### Computed minimum direct gap and ionisation energy of selected films with (110) faces that contain selenium

For 8 films with (110) faces that contain selenium, minimum direct gap and ionisation energy were computed at the HSE06 level using VASP and are summarized in the table. Crystal structures were relaxed beforehand with r2SCAN.

```
crystal,crystal structure,film,minimum direct gap (eV),ionisation energy (eV)
InAgSe2(110),I-42d,6.4 Å,2.30,6.3
InCuSe2(110),I-42d,6.1 Å,1.96,5.8
PbSe(110),rock salt,13.2 Å,1.51,5.0
HgSe(110),zinc blende,6.5 Å,1.42,5.8
TlCuSe2(110),I-42d,6.2 Å,0.84,5.5
SnSe(110),rock salt,8.4 Å,1.34,4.9
GaCuSe2(110),I-42d,7.9 Å,2.19,5.8
ZnCu2GeSe2S2(110),Pmn2_1,10.0 Å,2.11,5.6
```

The data show a general trend of minimum direct gap rising with ionisation energy. HgSe(110) deviates from this trend: its ionisation energy (5.8 eV) exceeds that of ZnCu2GeSe2S2(110) (5.6 eV), yet its minimum direct gap (1.42 eV) is smaller than that of ZnCu2GeSe2S2(110) (2.11 eV).